The data set covers 13 films with (110) faces. For each crystal it gives mean nearest-neighbour distance, electron affinity and minimum direct gap, calculated with PBEsol using GPAW 26.7.0.

| crystal | crystal structure | film | mean nearest-neighbour distance (Å) | electron affinity (eV) | minimum direct gap (eV) |
|---|---|---|---|---|---|
| Cs5Cl3F2(110) | – | 14 Å, F at the surface | 3.2253 | 0.677 | 3.7 |
| SrF2(110) | fluorite | 14.3 Å | 2.4538 | 0.864 | 5.6 |
| CsCl(110) | – | 14 Å, Cl at the surface | 3.4882 | 0.951 | 4.5 |
| SrO(110) | rock salt | 7.2 Å | 2.3714 | 1.294 | 2.0 |
| LiI(110) | rock salt | 10.5 Å | 2.8424 | 2.103 | 3.6 |
| BaS(110) | rock salt | 11.4 Å | 3.0736 | 2.195 | 1.5 |
| BaTe(110) | rock salt | 14.7 Å | 3.3936 | 2.713 | 1.4 |
| YScInN3(110) | I4mm | 4.7 Å | 2.2061 | 2.980 | 0.6 |
| Pb3SeS2(110) | I4/mmm | 9.0 Å | 2.8810 | 3.642 | 0.8 |
| GaSb(110) | zinc blende | 17.3 Å | 2.6395 | 4.088 | 0.6 |
| ScCuSe2(110) | I-42d | 6.0 Å | 2.3767 | 4.243 | 1.2 |
| HgTe(110) | zinc blende | 13.8 Å | 2.7744 | 4.521 | 0.3 |
| AgBr(110) | – | 14 Å, Ag at the surface | 2.7784 | 4.782 | 0.7 |

Crystals with a larger minimum direct gap mostly have a smaller electron affinity. ScCuSe2(110) and YScInN3(110) are one exception to this. The minimum direct gap of ScCuSe2(110) is larger (1.2 eV against 0.6 eV). Its electron affinity is larger (4.243 eV against 2.980 eV). The minimum direct gap ranges from 0.3 eV for HgTe(110) to 5.6 eV for SrF2(110).